**Elastic constant C12, maximum zone-centre phonon frequency without LO shift and transverse speed of sound across crystals that contain lutetium**

For 9 crystals that contain lutetium, elastic constant C12, maximum zone-centre phonon frequency without LO shift and transverse speed of sound were calculated with PBEsol using VASP. The results are tabulated below.

| crystal | structure | C12 (GPa) | max. phonon at Γ, no LO shift (cm⁻¹) | transverse speed of sound (km/s) |
|---|---|---|---|---|
| KLuTe2 | R-3m | 16 | 145.84 | 1.820 |
| LuTlTe2 | R-3m | 17 | 138.98 | 1.662 |
| CsLuS2 | R-3m | 23 | 278.85 | 2.276 |
| Lu3MgO | Pm-3m | 48 | 381.96 | 2.464 |
| Lu2MgAl | Heusler | 51 | 245.80 | 2.304 |
| LuZn | CsCl type | 58 | 143.53 | 2.062 |
| LuHgSn | half-Heusler | 62 | 123.41 | 0.451 |
| LuPtBi | half-Heusler | 75 | 127.96 | 1.817 |
| LuInO3 | R-3c | 160 | 598.87 | 2.524 |

The transverse speed of sound and the maximum zone-centre phonon frequency without LO shift largely follow each other: a higher transverse speed of sound usually comes with a higher maximum zone-centre phonon frequency without LO shift. The trend does not hold for Lu2MgAl and CsLuS2. With 2.304 km/s against 2.276 km/s, the transverse speed of sound of Lu2MgAl is higher, while its maximum zone-centre phonon frequency without LO shift, 245.80 cm⁻¹ against 278.85 cm⁻¹, is lower. LuInO3 has the highest transverse speed of sound in the table, 2.524 km/s. The lowest transverse speed of sound, 0.451 km/s, belongs to LuHgSn.